We calculated degree of spin polarisation near the Fermi level and maximum atomic spin moment for 16 crystals that contain platinum. The method was PBEsol, and the program was SIESTA 5.4.2. All structures come from an earlier relaxation with PBE. Unlike the other columns, the mean atomic mass follows from the formula and was not calculated.

```
crystal                degree of spin polarisation (%)  max. spin moment of an atom (μB)  mean atomic mass (u)
Fe2Cu3Pt2 (I4/mmm)                               38.57                               2.9                    99
MnCoPd3Pt3 (Pmm2)                                40.23                               3.8                   127
Mn2Fe2Ni5Pt (P4mm)                               44.33                               3.4                    71
Fe4Ni3Pt (C2/m)                                  48.83                               2.8                    74
MnFeCoPt (Pmmm)                                  50.28                               3.5                    91
FeNiPt2 (P4/mmm)                                 53.75                               3.2                   126
Fe3Pd2Pt (P4/mmm)                                55.92                               3.0                    96
MnPtSb (half-Heusler)                            58.42                               4.1                   124
MnFePdPt (Pmmm)                                  60.99                               3.8                   103
FeNi2Pt (R-3m)                                   65.91                               2.8                    92
CoPt (P4/mmm)                                    66.42                               1.9                   127
Fe2Co3Pt2 (I4/mmm)                               67.85                               2.8                    97
FeNi2Pt (P3m1)                                   69.19                               2.8                    92
Ni3Pt (Cu3Au type)                               69.89                               0.7                    93
Co3Ni2Pt2 (I4/mmm)                               70.20                               1.8                    98
Ni2PdPt (R-3m)                                   75.08                               0.8                   105
```

The highest degree of spin polarisation near the Fermi level belongs to Ni2PdPt. The lowest belongs to Fe2Cu3Pt2. As a tendency, a higher degree of spin polarisation near the Fermi level goes with a smaller maximum atomic spin moment. One exception involves MnPtSb and Fe2Cu3Pt2. Of the two, MnPtSb has the higher degree of spin polarisation near the Fermi level, 58.42 % to 38.57 %. Its maximum atomic spin moment, at 4.1 μB, is larger than the 2.9 μB of Fe2Cu3Pt2. For the 5 crystals that contain manganese, the mean degree of spin polarisation near the Fermi level is 50.85 %. For the rest it is 61.96 %.